## Crystals that contain arsenic and their calculated elastic constant C13, mean nearest-neighbour distance, elastic constant C11 and elastic constant C12

The following table gives the calculated elastic constant C13, mean nearest-neighbour distance, elastic constant C11 and elastic constant C12 for each of 11 crystals that contain arsenic. All values were obtained with MACE-MPA-0 in MACE.

```
crystal              C13 (GPa)  mean nearest-neighbour distance (Å)  C11 (GPa)  C12 (GPa)
Ca3Cu3SbAsP (P-6)           46                                2.749      84.86         47
Al3Sb2As (P3m1)             35                                2.577      95.64         38
AlGaIn2SbAs3 (R3m)          31                                2.560      85.68         35
Al2GaIn2As5 (R3m)           36                                2.525     104.48         44
ZnSnAsP (P3m1)              22                                2.495     103.16         50
Al4SbAsP2 (R3m)             49                                2.425     132.34         56
HfTa3As2C2 (P3m1)          178                                2.383     339.13        163
Sc2Al2As3N (I4/mmm)         45                                2.341     183.58         64
AsP4 (I4/mmm)               55                                2.335     141.84         52
Ti2AsC (R-3m)              117                                2.280     289.27        114
B4As2PN (R3m)              104                                1.876     135.49        279
```

A higher elastic constant C13 is generally accompanied by a higher elastic constant C12 in this table. One exception is Al3Sb2As. Its elastic constant C13 of 35 GPa exceeds the 22 GPa of ZnSnAsP, while its elastic constant C12, at 38 GPa, is lower than that of ZnSnAsP, at 50 GPa. For the 5 crystals that contain aluminium, the mean elastic constant C13 amounts to 39 GPa, compared with 87 GPa for the remainder of the table.